# Crystals of two elements: elastic constant C13, elastic constant C33 and phonon-limited resistivity at 300 K

The values of elastic constant C13, elastic constant C33 and phonon-limited resistivity at 300 K shown here for 7 crystals of two elements were obtained from calculations with r2SCAN, run in the unnamed plane-wave code.

\begin{tabular}{lrrrr}
\hline
crystal & structure & C13 (GPa) & C33 (GPa) & resistivity from phonons at 300 K (μΩ cm) \\
\hline
SrSi2 & CdI2 type & 31 & 78 & 25.68 \\
Ti2N & rutile & 110 & 465 & 24.03 \\
TiAl & P4/mmm & 88 & 185 & 17.08 \\
Ag2F & CdI2 type & 85 & 214 & 15.28 \\
VSi2 & I4/mmm & 92 & 442 & 11.21 \\
Nb2Mo & P-3m1 & 179 & 219 & 9.03 \\
TaW2 & I4/mmm & 185 & 444 & 4.31 \\
\hline
\end{tabular}

The phonon-limited resistivity at 300 K ranges from 4.31 μΩ cm for TaW2 to 25.68 μΩ cm for SrSi2. In most pairs of crystals, the one with the higher phonon-limited resistivity at 300 K has the lower elastic constant C13. The tendency does not hold for Ti2N and Ag2F. Although the phonon-limited resistivity at 300 K of Ti2N is higher (24.03 μΩ cm compared with 15.28 μΩ cm), its elastic constant C13 of 110 GPa is higher than the 85 GPa of Ag2F.